We calculated the volume per atom and effective electron mass of 11 crystals that contain antimony with PBE+D3(BJ), using VASP, and collected the results in the table below. No calculation was needed for the mean atomic mass. It is fixed by each formula.

```
crystal             mean atomic mass (u)  volume per atom (Å³)  electron mass (mₑ)
SbI3Cl3F5 (P1)                     58.65                  26.9                2.14
PbSb2O6 (R3)                       60.75                  14.7                1.04
Sb3As5O12 (P1)                     46.59                  16.3                0.99
AgSbBr4 (P2/m)                     91.54                  30.1                0.65
AgSbO2 (P4mm)                      65.41                  14.7                0.59
Sb4Te3Se3 (Pm)                    110.68                  28.9                0.26
Bi5Sb3Se12 (Pm)                   117.89                  27.0                0.22
ScSb3Te3Se3 (Cm)                  102.99                  28.5                0.21
Bi2Sb2Se3S3 (Cm)                   99.46                  25.9                0.21
Bi2Sb2Te2Se3S (Pm)                118.57                  28.7                0.15
BiSbTe3 (Pmc2_1)                  142.71                  32.5                0.09
```

- As a rule, a larger effective electron mass comes with a lower mean atomic mass here, with some exceptions.
- The tendency does not hold for Sb4Te3Se3 and Bi2Sb2Se3S3. With 0.26 mₑ, Sb4Te3Se3 has a larger effective electron mass than Bi2Sb2Se3S3 (0.21 mₑ), while its mean atomic mass, 110.68 u, is higher than that of Bi2Sb2Se3S3 (99.46 u).
- Averaged over the 5 crystals that contain selenium, the effective electron mass is 0.21 mₑ. For the others it is 0.92 mₑ.
- SbI3Cl3F5 has the largest effective electron mass in the table, at 2.14 mₑ. BiSbTe3 has the smallest effective electron mass, at 0.09 mₑ.